The table below gives the maximum shift of a host atom, outward shift of the neighbours and density of states near the Fermi level for 15 point defects in crystals that contain arsenic. All numbers come from PBE calculations run in VASP.

```
crystal	crystal structure	defect	max. shift of a host atom (Å)	mean outward shift of neighbours (Å)	DOS within 0.4 eV of the Fermi level (states/eV per atom)
SrNi2As2	I4/mmm	Ni-on-As antisite, +3% biaxial strain in the (001) plane, cell of 25 atoms	0.24	-0.1	0.669
Ag3As	P6_3/mmc	As vacancy, cell of 23 atoms	0.06	0.0	0.334
InBSbAs	P3m1	Sb-on-As antisite, cell of 36 atoms	0.15	0.1	0.112
Ga2AsN	P3m1	As vacancy, cell of 35 atoms	0.44	-0.4	0.144
CoNiSi2As2	R3m	Si vacancy (next to 6 As, 3 Co and 1 Ni), cell of 23 atoms	0.14	0.0	0.480
MnPdAs	P-62m	Mn-on-As antisite (next to 6 Mn and 3 Pd), cell of 27 atoms	0.79	0.0	0.639
GaAl3As4	P2/m	Al-on-Ga antisite, cell of 32 atoms	0.04	0.0	0.311
CuAgAs2S2	Pmn2_1	Cu-on-S antisite (next to 3 Ag and 1 As), cell of 24 atoms	0.59	-0.1	0.176
Mg3Cu3As4	P-43m	Mg-on-Cu antisite, cell of 40 atoms	0.72	0.2	0.429
NiAsSe	P2_13	Ni-on-As antisite, cell of 24 atoms	0.24	0.0	0.594
SrPd2As2	P4/nmm	Pd vacancy (4-fold site), cell of 29 atoms	0.09	0.0	0.501
Al5GaAs2N4	P3m1	Al vacancy (site 4 of 5), cell of 35 atoms	0.42	0.4	0.165
MgSnAs2	R3m	Mg vacancy, cell of 27 atoms	0.47	-0.4	0.287
Ga4AsPN2	P3m1	Ga-on-P antisite, cell of 32 atoms	0.20	0.1	0.121
ZrAs	P6_3/mmc	As-on-Zr antisite, cell of 32 atoms	0.12	0.0	0.376
```

Among these crystals, the density of states near the Fermi level is highest for the Ni-on-As antisite in SrNi2As2, with 0.669 states/eV per atom. It is lowest for the Sb-on-As antisite in InBSbAs, with 0.112 states/eV per atom. The density of states near the Fermi level does not show a clear connection to the outward shift of the neighbours here. A mean density of states near the Fermi level of 0.581 states/eV per atom is found for the 3 crystals that contain nickel. The remaining crystals give a mean of 0.300 states/eV per atom.